This table gives the elastic constant C44, longitudinal speed of sound, minimum optical phonon frequency and bulk modulus of 7 crystals that contain tellurium. The values come from PBEsol calculations run in the unnamed code.

<table>
<tr><th>crystal</th><th>structure</th><th>C44 (GPa)</th><th>longitudinal speed of sound (km/s)</th><th>min. optical phonon at Γ (cm⁻¹)</th><th>bulk modulus (GPa)</th></tr>
<tr><td>Pt4GeTe5</td><td>R-3m</td><td>73</td><td>3.8</td><td>44.84</td><td>110.7</td></tr>
<tr><td>AlAuTe2</td><td>I-42d</td><td>27</td><td>3.5</td><td>22.74</td><td>56.9</td></tr>
<tr><td>Al2CuAgTe4</td><td>I-42m</td><td>27</td><td>3.9</td><td>45.55</td><td>54.3</td></tr>
<tr><td>CaIn2Te4</td><td>I-4</td><td>8</td><td>2.2</td><td>47.35</td><td>17.1</td></tr>
<tr><td>Pb3Te2S</td><td>I4/mmm</td><td>15</td><td>3.2</td><td>-75.34</td><td>47.6</td></tr>
<tr><td>Hg4Te3Se</td><td>P-4m2</td><td>20</td><td>2.8</td><td>16.50</td><td>44.1</td></tr>
<tr><td>ZnBeTe2</td><td>I-42d</td><td>40</td><td>4.2</td><td>66.05</td><td>55.2</td></tr>
</table>

- Crystals with a higher elastic constant C44 mostly have a higher bulk modulus as well. This is a tendency, and exceptions occur.
- Against the trend, the bulk modulus of Hg4Te3Se is lower than that of Pb3Te2S, at 44.1 GPa against 47.6 GPa. This holds although the elastic constant C44 of Hg4Te3Se is higher, at 20 GPa against 15 GPa.
- The largest value of the elastic constant C44 is 73 GPa, for Pt4GeTe5. The smallest is 8 GPa, for CaIn2Te4.

Some phonon frequencies in the table may be negative. These are imaginary frequencies. Their presence means that the structure is unstable in the form given.